## Computed volume per atom and formation energy of crystals that contain germanium

Here are volume per atom and formation energy for 19 crystals that contain germanium. The calculations used PBE+U and were carried out in VASP 6.6.1. The mean atomic mass is not a result of the calculations. It follows from the formula.

| crystal | mean atomic mass (u) | volume per atom (Å³) | formation energy (eV/atom) |
|---|---|---|---|
| CaCr2GeO6 (Cc) | 31.3 | 11.48 | -2.435 |
| CaVGe2O7 (Ama2) | 31.7 | 14.01 | -2.412 |
| KV3Ge2O9 (P6_3/mmc) | 32.1 | 14.33 | -2.379 |
| Ca5Co3Ge4O16 (P-1) | 33.0 | 13.64 | -2.515 |
| K3CoGe2O7 (C2/c) | 33.3 | 17.70 | -1.971 |
| KNiGeO4 (Cc) | 33.5 | 16.40 | -1.662 |
| CaMnGe2O6 (C2/c) | 33.6 | 12.92 | -2.449 |
| CrNi4GeO8 (F-43m) | 34.8 | 10.29 | -1.611 |
| YMnGe2O7 (Cmme) | 36.5 | 11.65 | -2.562 |
| LiGdGe2O6 (C2/c) | 40.5 | 13.72 | -2.636 |
| Sr2FeGe2O7 (P-42_1m) | 40.7 | 15.69 | -2.542 |
| Ba2VGe2O8 (P4bm) | 46.1 | 16.34 | -2.679 |
| MnAg2Ge2O6 (Fdd2) | 46.5 | 15.85 | -1.587 |
| CsCoGeO4 (Pna2_1) | 46.9 | 18.71 | -1.841 |
| Gd4Co4Ge7 (I4/mmm) | 91.5 | 17.35 | -0.531 |
| EuTmPd2Ge4 (Immm) | 103.0 | 20.30 | -0.711 |
| EuRu2Ge (P6_3/mmc) | 106.7 | 18.37 | -0.126 |
| Gd5SiGe2 (Cmcm) | 119.9 | 26.23 | -0.711 |
| EuNiPt2Ge2 (P6_3/mmc) | 124.3 | 18.72 | -0.633 |

The volume per atom ranges from 10.29 Å³ for CrNi4GeO8 to 26.23 Å³ for Gd5SiGe2. Where the mean atomic mass is higher, the volume per atom is usually larger too.

Compare CrNi4GeO8 with CaVGe2O7. The mean atomic mass of CrNi4GeO8, 34.8 u, is higher than the 31.7 u of CaVGe2O7. The volume per atom of CrNi4GeO8, 10.29 Å³, is smaller than the 14.01 Å³ of CaVGe2O7. This goes against the tendency. The 14 crystals that contain oxygen have a mean volume per atom of 14.48 Å³. The others have a mean of 20.19 Å³.